The following table gives defect formation energy and density of states near the Fermi level for 13 hydrogen interstitials in crystals that contain oxygen. The values were obtained with r2SCAN, as implemented in VASP.

| crystal | crystal structure | defect | defect formation energy (eV) | DOS within 0.4 eV of the Fermi level (states/eV per atom) |
|---|---|---|---|---|
| In4Te3O3 | Cm | H interstitial, cell of 31 atoms | 0.29 | 0.18 |
| TiIr2WO8 | Immm | H interstitial, cell of 25 atoms | 0.11 | 0.22 |
| Ba2TiNbO6 | P4/mmm | H interstitial, cell of 31 atoms | 1.59 | 0.25 |
| HfTiW2O8 | Cmm2 | H interstitial, cell of 25 atoms | 1.08 | 0.32 |
| KSrNbPO6 | F-43m | H interstitial, cell of 41 atoms | 1.78 | 0.33 |
| NbO | Pm-3m | H interstitial, cell of 25 atoms | -0.26 | 0.34 |
| LaInO | P4/nmm | H interstitial, cell of 25 atoms | -0.14 | 0.36 |
| IrO2 | I4_1/amd | H interstitial, cell of 31 atoms | -0.25 | 0.47 |
| AlSi2O6 | C222 | H interstitial, cell of 37 atoms | -1.57 | 0.51 |
| Hf6O | P-31c | H interstitial, cell of 43 atoms | -0.30 | 0.52 |
| RhO2 | P4_2/mnm | H interstitial, cell of 25 atoms | -0.78 | 0.53 |
| Sr3AlO | Pm-3m | H interstitial, cell of 41 atoms | -0.69 | 0.59 |
| La3AlO | Pm-3m | H interstitial, cell of 41 atoms | -0.25 | 0.65 |

The density of states near the Fermi level and the defect formation energy tend to run in opposite directions: a higher density of states near the Fermi level usually comes with a lower defect formation energy. The H interstitial in La3AlO does not follow this tendency: its density of states near the Fermi level is higher than that of the H interstitial in AlSi2O6 (0.65 states/eV per atom compared with 0.51 states/eV per atom), yet its defect formation energy is higher (-0.25 eV compared with -1.57 eV). The H interstitial in In4Te3O3 and the H interstitial in KSrNbPO6 form another exception. Although the H interstitial in KSrNbPO6 has the higher density of states near the Fermi level of the two, at 0.33 states/eV per atom compared with 0.18 states/eV per atom, its defect formation energy of 1.78 eV is higher than the 0.29 eV of the H interstitial in In4Te3O3. The highest density of states near the Fermi level belongs to the H interstitial in La3AlO (0.65 states/eV per atom). The lowest belongs to the H interstitial in In4Te3O3 (0.18 states/eV per atom). Only neutral defects are considered, and their energies assume exchange of atoms with the pure elements.